The table below lists the volume per atom, maximum zone-centre phonon frequency without LO shift and band gap of 8 crystals that contain oxygen. All values were calculated with rVV10 in VASP 6.6.1.

\begin{tabular}{lrrrr}
\hline
crystal & structure & volume per atom (Å³) & max. phonon at Γ, no LO shift (cm⁻¹) & band gap (eV) \\
\hline
CO2 & rutile & 13.626 & 2304 & 6.160 \\
SeO2 & Aea2 & 15.882 & 831 & 1.140 \\
WO3 & ReO3 type & 14.255 & 562 & 0.527 \\
HfZnGe2O5 & P3m1 & 15.130 & 550 & 0.212 \\
HgO & Pnma & 17.144 & 521 & 1.014 \\
CuSnO2 & P4mm & 15.780 & 515 & 0.000 \\
SnPbO2 & P4mm & 19.592 & 412 & 0.757 \\
Pb2TeO & P-4m2 & 27.692 & 131 & 0.000 \\
\hline
\end{tabular}

As a general tendency, the maximum zone-centre phonon frequency without LO shift is higher where the band gap is larger. HgO and WO3 go against this. With 1.014 eV, HgO has the larger band gap (for WO3 it is 0.527 eV), but the maximum zone-centre phonon frequency without LO shift of HgO, 521 cm⁻¹, is lower than that of WO3, 562 cm⁻¹. SnPbO2 and HfZnGe2O5 are another exception: SnPbO2 has the larger band gap (0.757 eV against 0.212 eV), yet its maximum zone-centre phonon frequency without LO shift is lower than that of HfZnGe2O5 (412 cm⁻¹ against 550 cm⁻¹).